# Band gaps across a set of crystals of space group Cm

Calculated values of band gaps for 6 crystals of space group Cm are collected in the table. The calculations used MGGAC in VASP. All structures come from an earlier relaxation with HSE06, a different method. The mean atomic mass needs no calculation of the crystal, since the formula fixes it.

\begin{tabular}{lrr}
\hline
crystal & band gap (eV) & mean atomic mass (u) \\
\hline
Ge2Bi2Te5 & 0.577 & 133.47 \\
Ge2Bi2Se5 & 0.812 & 106.45 \\
Al5In3Sb4As4 & 0.827 & 79.13 \\
Al5Ga3Sb4As4 & 0.832 & 70.68 \\
Ge2Bi2S5 & 1.084 & 80.39 \\
Sc2GeSnO7 & 4.707 & 35.75 \\
\hline
\end{tabular}

At the top of the range, Sc2GeSnO7 reaches a band gap of 4.707 eV. At the bottom stands Ge2Bi2Te5 with 0.577 eV. On the whole, the crystals with a larger band gap are those with a lower mean atomic mass, with some exceptions. Ge2Bi2S5 runs against this: its band gap is larger than that of Al5In3Sb4As4 (1.084 eV against 0.827 eV), yet its mean atomic mass, 80.39 u, is higher than the 79.13 u of Al5In3Sb4As4. Replacing one element by the next heavier member of its group, as in Ge2Bi2S5 1.084 eV, Ge2Bi2Se5 0.812 eV, Ge2Bi2Te5 0.577 eV, lowers the band gap at every step.